## Calculated defect formation energy and maximum shift of a host atom of point defects in crystals that contain carbon

For each of 7 point defects in crystals that contain carbon, the table records the defect formation energy and maximum shift of a host atom as calculated with PET-OMAD-S in UPET 0.3.1.

| crystal | crystal structure | defect | defect formation energy (eV) | max. shift of a host atom (Å) |
|---|---|---|---|---|
| Si7C3 | R3m | C vacancy (site 3 of 3), cell of 29 atoms | -0.9 | 1.38 |
| MoSi3C4 | P3m1 | C vacancy (site 1 of 4), cell of 31 atoms | 0.6 | 0.17 |
| Hf2Ta3C5 | R-3m | H interstitial, cell of 31 atoms | 1.0 | 0.12 |
| HfTaCN | R3m | H interstitial, cell of 29 atoms | 1.5 | 0.13 |
| TaWSiC | C2/m | W-on-Si antisite, +1.2% biaxial strain in the (001) plane, cell of 24 atoms | 1.8 | 0.80 |
| TiTaNb2C4 | P4mm | Ti vacancy, cell of 31 atoms | 6.2 | 0.06 |
| Hf2TiC3 | P-3m1 | Ti vacancy, cell of 23 atoms | 9.4 | 0.08 |

A higher defect formation energy generally goes with a smaller maximum shift of a host atom in this table, with some exceptions. One exception is the W-on-Si antisite in TaWSiC: its defect formation energy of 1.8 eV is higher than the 1.0 eV of the H interstitial in Hf2Ta3C5, but its maximum shift of a host atom, 0.80 Å, is larger than that of the H interstitial in Hf2Ta3C5, 0.12 Å.

A mean maximum shift of a host atom of 0.78 Å is found for the 3 crystals that contain silicon, and one of 0.10 Å for the remainder. The maximum shift of a host atom is largest for the C vacancy in Si7C3 and smallest for the Ti vacancy in TiTaNb2C4, the two values being 1.38 Å and 0.06 Å.

The defects considered carry no charge, and their energies assume atoms are exchanged with the pure elements.